**Distance to the site's neighbours and change in volume per atom in point defects in crystals that contain tin, calculated values**

Each row gives one of 18 point defects in crystals that contain tin, with the distance to the site's neighbours and change in volume per atom calculated with r2SCAN in the unnamed plane-wave code.

| crystal | crystal structure | defect | mean distance to neighbours (Å) | change in volume (%) |
|---|---|---|---|---|
| Si4Ge3SnC2 | Cm | Sb-doped, cell of 30 atoms | 2.55 | 1.8 |
| AgPd2Sn | P4/mmm | Cd-doped, cell of 32 atoms | 2.89 | 1.3 |
| Si5GeSn2 | R3m | As-doped, cell of 48 atoms | 2.59 | 0.7 |
| GeSnSb2Te5 | Cm | Cl-doped, cell of 36 atoms | 3.15 | 0.3 |
| Si5Ge5SnC | Pm | Al-doped, cell of 24 atoms | 2.40 | 0.2 |
| In2SnBi2 | C2/m | Mg-doped, cell of 30 atoms | 3.04 | 0.1 |
| Cu2ZnSnSe4 | I-42m | 6.25% Ge | 2.46 | -0.1 |
| CuAu5Sn6 | P-3m1 | 6.67% Zn | 2.80 | -0.2 |
| Si3Sn | R-3m | In-doped, cell of 32 atoms | 2.54 | -0.2 |
| Si7Ge4Sn | Cm | As-doped, cell of 24 atoms | 2.51 | -0.3 |
| Si5Ge6Sn | P3m1 | In-doped, cell of 48 atoms | 2.56 | -0.4 |
| Nb4Sn3 | I4/mmm | Al-doped, cell of 35 atoms | 3.14 | -0.8 |
| CuAg5Sn2 | Pm | 25% Cd | 2.94 | -1.3 |
| Au5Sn | R32 | 25% Pt | 2.90 | -1.7 |
| In2SnTe | I-42d | Zn-doped, cell of 32 atoms | 2.69 | -2.1 |
| Zn3Ag3Sn2 | Pmm2 | Al-doped, cell of 32 atoms | 2.85 | -2.5 |
| SiGe2Sn | P-4m2 | 12.5% B | 2.16 | -2.5 |
| Si2Sn | C2/m | 25% As | 2.62 | -2.9 |

Cl-doped GeSnSb2Te5 has the largest distance to the site's neighbours in the table (3.15 Å). The smallest belongs to SiGe2Sn with 12.5% B (2.16 Å). Sorting the table by distance to the site's neighbours leaves the change in volume per atom without a clear pattern. A mean distance to the site's neighbours of 2.49 Å holds for the 8 crystals that contain silicon, and one of 2.89 Å for the others. For Cd-doped AgPd2Sn and Au5Sn with 25% Pt, the distance to the site's neighbours is close, at 2.89 Å and 2.90 Å. The change in volume per atom, at 1.3 % and -1.7 %, is not.